The maximum atomic spin moment and gap between filled and empty levels shown here were obtained from TASK calculations in GPAW for 9 point defects in crystals that contain silicon. The crystal structures used here had been relaxed beforehand with r2SCAN.

```
crystal,crystal structure,defect,max. spin moment of an atom (μB),gap between filled and empty levels (eV)
SiC,P6_3mc,"Nb-doped, cell of 32 atoms",0.7,0.000
HfSiC2,R3m,"Hf vacancy, cell of 27 atoms",0.3,0.000
SiO2,P4_2/mnm,"P-doped, cell of 24 atoms",0.4,0.346
Si9Ge,Cm,"Si vacancy (site 8 of 9), cell of 29 atoms",0.2,0.000
SiN2,Pa-3,"Sb-doped, cell of 24 atoms",0.3,0.342
SiS2,I-42d,"Ni-doped, cell of 24 atoms",1.0,0.392
SiGe,zinc blende,"Re-doped, cell of 54 atoms",0.8,0.000
NaLiSiH6,F-43m,"H vacancy, cell of 35 atoms",0.2,1.466
HfTi2Si3C6,P31m,16.7% B,0.2,0.016
```

Splitting the table into the 3 crystals that contain carbon and the rest gave a mean gap between filled and empty levels of 0.005 eV for the first group and 0.424 eV for the second. The gap between filled and empty levels and the maximum atomic spin moment did not appear to be related in any clear way.